# Density of states near the Fermi level and mean nearest-neighbour distance for a set of crystals of three elements

The table below lists the density of states near the Fermi level and mean nearest-neighbour distance of 15 crystals of three elements, calculated with rMS-RPBEl in VASP 6.6.1.

```
crystal           DOS within 0.2 eV of the Fermi level (states/eV per atom)  mean nearest-neighbour distance (Å)
Ba3ZnO (Pm-3m)                                                         0.96                                 2.98
Sr3ZnO (Pm-3m)                                                         0.83                                 2.84
Ti3Co4Ag (R-3m)                                                        0.80                                 2.46
Ti3Co4Rh (R-3m)                                                        0.75                                 2.40
TiAlCu2 (P4/mmm)                                                       0.48                                 2.58
ZrNbN2 (P4/mmm)                                                        0.44                                 2.25
In4NiPd (P4/mmm)                                                       0.43                                 2.70
Y3InN (Pm-3m)                                                          0.40                                 2.61
In4NiAg (P4/mmm)                                                       0.36                                 2.72
Ti2VC3 (Immm)                                                          0.33                                 2.13
Ti2TaC3 (Immm)                                                         0.26                                 2.18
Sc2TiN3 (P-3m1)                                                        0.22                                 2.20
CaCuO2 (P4/mmm)                                                        0.18                                 2.09
ZrTi2C3 (Immm)                                                         0.14                                 2.20
HfTi2C3 (Immm)                                                         0.14                                 2.20
```

On the whole, the mean nearest-neighbour distance is larger where the density of states near the Fermi level is higher. The tendency does not hold for Ti3Co4Rh and In4NiAg. The density of states near the Fermi level is 0.75 states/eV per atom for Ti3Co4Rh and 0.36 states/eV per atom for In4NiAg, but the mean nearest-neighbour distance of Ti3Co4Rh, 2.40 Å, is smaller than the 2.72 Å of In4NiAg. Averaged over the 4 crystals that contain carbon, the density of states near the Fermi level is 0.22 states/eV per atom. For the others, the mean is 0.53 states/eV per atom.